For 6 crystals that contain oxygen, the formation energy, effective electron mass and band gap were calculated with r2SCAN. The program used was VASP. The table below shows the results.

| crystal | structure | formation energy (eV/atom) | electron mass (mₑ) | band gap (eV) |
|---|---|---|---|---|
| LaYMgO4 | Aem2 | −3.5162 | 1.15 | 4.3 |
| TiGeO4 | R-3m | −2.4736 | 3.39 | 4.5 |
| Ba2SrNb2O8 | R-3m | −3.1902 | 0.45 | 5.1 |
| TaNbAg2O6 | R32 | −2.1866 | 0.48 | 1.8 |
| AlCuO2 | P6_3/mmc | −2.3378 | 0.72 | 2.3 |
| HfSi2O6 | C222 | −3.2140 | 0.56 | 5.5 |

Among these crystals, the formation energy ranges from −3.5162 eV/atom for LaYMgO4 to −2.1866 eV/atom for TaNbAg2O6. In general, the band gap is smaller where the formation energy is higher, although there are exceptions. Ba2SrNb2O8 and LaYMgO4 do not follow this tendency. Ba2SrNb2O8 has the higher formation energy (−3.1902 eV/atom against −3.5162 eV/atom), but its band gap is larger (5.1 eV against 4.3 eV).